Crystals that contain hafnium: volume per atom, formation energy and density

None of the numbers in this table were measured. They are the volume per atom, formation energy and density of 6 crystals that contain hafnium, computed with PBE in VASP. One limitation applies throughout: calculations like these do not establish that each crystal can be made, and some are purely hypothetical.

```
crystal               volume per atom (Å³)  formation energy (eV/atom)  density (g/cm³)
HfTi2N3 (Immm)                      10.386                      -1.726            8.427
HfV3S4O4 (Cmmm)                     14.237                      -1.607            5.089
HfSn3Se8 (R-3m)                     27.858                      -0.541            5.794
HfCo2RhIr3As4 (Amm2)                15.053                      -0.284           12.792
Zr2HfSi3C6 (P31m)                   13.413                      -0.055            5.336
Zr3Hf (Imm2)                        23.161                       0.000            8.104
```

The density ranges from 5.089 g/cm³ for HfV3S4O4 up to 12.792 g/cm³ for HfCo2RhIr3As4. Knowing the density of a crystal here tells us little about its formation energy.